### Summary of work function, surface energy and density of states near the Fermi level across films that contain silver

The table lists work function, surface energy and density of states near the Fermi level for 10 films that contain silver, calculated with LDA in VASP.

```
crystal,crystal structure,film,work function (eV),surface energy (J/m²),DOS within 0.2 eV of the Fermi level (states/eV per atom)
AgAu2Sn(11-20),P-6m2,4.2 Å,4.655,0.907,0.4
Ag2F(10-10),CdI2 type,12.5 Å,5.350,0.924,0.1
LiAg2(001),P2/m,13.5 Å,3.594,0.933,0.3
Ti3AgS3(0001),P6_3/mmc,11.2 Å,4.362,0.946,1.0
Al5Ag(001),P2/m,6.9 Å,4.228,0.949,0.5
Cu2AgSn(010),P2_1/m,4.3 Å,4.807,1.063,0.5
CoAg(11-20),WC type,9.2 Å,4.650,1.320,1.2
CoCuAg(110),I4mm,9.2 Å,4.897,1.754,1.1
TiAg(110),P4/nmm,6.0 Å,4.362,1.958,1.2
Ti2Ag(110),I4/mmm,4.0 Å,4.124,2.007,1.5
```

Ti2Ag(110) has the highest surface energy (2.007 J/m²), AgAu2Sn(11-20) the lowest (0.907 J/m²). Crystals with a higher density of states near the Fermi level mostly have a higher surface energy. The comparison between Ti3AgS3(0001) and Cu2AgSn(010) breaks the pattern. The density of states near the Fermi level is 1.0 states/eV per atom for Ti3AgS3(0001) and 0.5 states/eV per atom for Cu2AgSn(010), but the surface energy of Ti3AgS3(0001), 0.946 J/m², is lower than the 1.063 J/m² found for Cu2AgSn(010). Mean surface energy: 1.637 J/m² for the 3 crystals that contain titanium, 1.121 J/m² for the rest.